Minimum optical phonon frequency and mean nearest-neighbour distance of crystals that contain chlorine

The table lists minimum optical phonon frequency and mean nearest-neighbour distance for 16 crystals that contain chlorine. All values were calculated with MACE-MPA-0 in MACE 0.3.16.

| crystal | structure | min. optical phonon at Γ (cm⁻¹) | mean nearest-neighbour distance (Å) |
|---|---|---|---|
| Ag4BN2Cl | P4/mmm | 42 | 2.023 |
| Cu2AsCl | P3m1 | 33 | 2.317 |
| GaAuAsCl | I2_12_12_1 | 31 | 2.429 |
| MgCoPCl | I-4m2 | −109 | 2.476 |
| In4P3Cl3 | Cm | 15 | 2.500 |
| Na6IClO2 | P4/mmm | 66 | 2.526 |
| Ti2Pb2P3Cl3 | P-6m2 | −97 | 2.628 |
| LaClO | P4/nmm | 94 | 2.644 |
| BaMgPCl | P4/nmm | 46 | 2.669 |
| CsAlBr2Cl2 | R3m | −253 | 2.699 |
| SrClF | P4/nmm | 94 | 2.724 |
| K3Ca2Cl7 | I4/mmm | −30 | 2.848 |
| BaClF | P4/nmm | 73 | 2.884 |
| NaTlCl3 | Fm-3m | −112 | 2.911 |
| K2SrSnCl6 | P4/mmm | −44 | 3.029 |
| CsSnCl3 | cubic perovskite | −58 | 3.046 |

In this table, mean nearest-neighbour distance and minimum optical phonon frequency show no clear relation. With mean nearest-neighbour distance values of 2.884 Å and 2.911 Å, BaClF and NaTlCl3 are almost alike. In minimum optical phonon frequency they are not: 73 cm⁻¹ against −112 cm⁻¹.

Imaginary frequencies appear in the table as negative values. Where one occurs, the structure is not stable as given.